This table brings together 11 films that contain oxygen and reports their electron affinity and minimum direct gap, which we compute with PBE in CP2K. The structures we use had previously been relaxed with a different method, PBEsol.

| crystal | crystal structure | film | electron affinity (eV) | minimum direct gap (eV) |
|---|---|---|---|---|
| ScTaO4(110) | I4_1md | 4.8 Å | 3.621 | 4.362 |
| AlHO2(010) | Pnma | 4.3 Å | 4.679 | 3.902 |
| ZrHfO4(010) | Pmmn | 3.6 Å | 2.605 | 3.813 |
| NbGaO4(110) | C2/m | 3.6 Å | 4.167 | 3.505 |
| ZrTiO4(100) | I-4m2 | 5.8 Å | 4.062 | 2.809 |
| Mg3ZnO4(110) | P4/mmm | 4.2 Å | 2.601 | 2.795 |
| HfTiO4(100) | C2/m | 15.0 Å | 4.007 | 2.142 |
| SrTaNO2(010) | Pmc2_1 | 11.5 Å | 3.646 | 1.902 |
| Nb2O5(010) | Pmmn | 19.3 Å | 4.827 | 1.776 |
| RbTlO(100) | P4/nmm | 5.1 Å | 2.311 | 1.517 |
| GeSnO4(100) | Cmmm | 12.9 Å | 7.563 | 0.686 |

The electron affinity varies from crystal to crystal without any evident link to the minimum direct gap. At the top of the range in electron affinity stands GeSnO4(100) with 7.563 eV. At the bottom stands RbTlO(100) with 2.311 eV.